## Computed density of states near the Fermi level, mean nearest-neighbour distance and surface energy of films that contain rhodium

Listed are 10 films that contain rhodium with their density of states near the Fermi level, mean nearest-neighbour distance and surface energy, all calculated with PBE as implemented in Quantum ESPRESSO.

```
crystal,crystal structure,film,DOS within 0.2 eV of the Fermi level (states/eV per atom),mean nearest-neighbour distance (Å),surface energy (J/m²)
RhSe2(001),Pa-3,9.1 Å,0.5,2.48,0.40
FeRh(110),CsCl type,8.5 Å,0.8,2.56,1.91
RhRu(11-20),R-3m,6.7 Å,1.6,2.57,2.65
RhRu3(001),Cmcm,8.6 Å,1.2,2.60,2.46
Rh4Ru3(100),C2/m,13.4 Å,1.3,2.63,2.63
PtRh(11-20),R-3m,6.9 Å,2.0,2.64,2.08
MgRh(110),CsCl type,6.6 Å,0.9,2.66,1.56
CdRh2Pb3(110),Fmm2,5.0 Å,0.6,2.70,0.68
RhBi(10-10),NiAs type,7.2 Å,0.5,2.72,0.76
HfRh3(111),Cu3Au type,6.8 Å,1.2,2.73,2.16
```

The surface energy ranges from 0.40 J/m² for RhSe2(001) to 2.65 J/m² for RhRu(11-20). Where the density of states near the Fermi level is higher, the surface energy is mostly higher too. The tendency does not hold for PtRh(11-20) and RhRu3(001). With a higher density of states near the Fermi level (2.0 states/eV per atom against 1.2 states/eV per atom), PtRh(11-20) still has a lower surface energy (2.08 J/m² against 2.46 J/m²). Averaged over the 3 crystals that contain ruthenium, the surface energy is 2.58 J/m², compared with 1.36 J/m² for the rest.